# Table of distance to the site's neighbours and change in volume per atom: point defects in crystals that contain gallium

Below are distance to the site's neighbours and change in volume per atom for 11 point defects in crystals that contain gallium. The values come from PBEsol calculations run in VASP 6.6.1.

```
crystal      crystal structure                                          defect  mean distance to neighbours (Å)  change in volume (%)
AlGa3O6                     Cm                      Si-doped, cell of 30 atoms                            1.666                 0.754
Al4GaN5                   Imm2                                           20% C                            1.997                 2.837
Al2Ga4P3N3                  Cm                                         11.1% C                            2.020                -0.022
Ga2CdO4                 spinel                                         12.5% N                            2.031                 0.773
Al3Ga2InN6                  Cm                       C-doped, cell of 36 atoms                            2.035                 0.623
YGa4InN6                    Cm                                         5.56% C                            2.165                 0.488
YSc2GaN4                  Pmmm                       O-doped, cell of 32 atoms                            2.317                -0.272
Al2Ga4As3P3                 Pm                      Si-doped, cell of 24 atoms                            2.400                 0.851
GaInAs2                    R3m  25% Zn, −1% biaxial strain in the (0001) plane                            2.438                -1.784
Ga2CuAsS2                I-4m2                      In-doped, cell of 30 atoms                            2.534                 1.637
AlGaIn2As4                 R3m                      Pb-doped, cell of 32 atoms                            2.748                 2.664
```

The change in volume per atom ranges from -1.784 % for GaInAs2 with 25% Zn to 2.837 % for Al4GaN5 with 20% C. Sorting by change in volume per atom does not bring out any clear order in distance to the site's neighbours.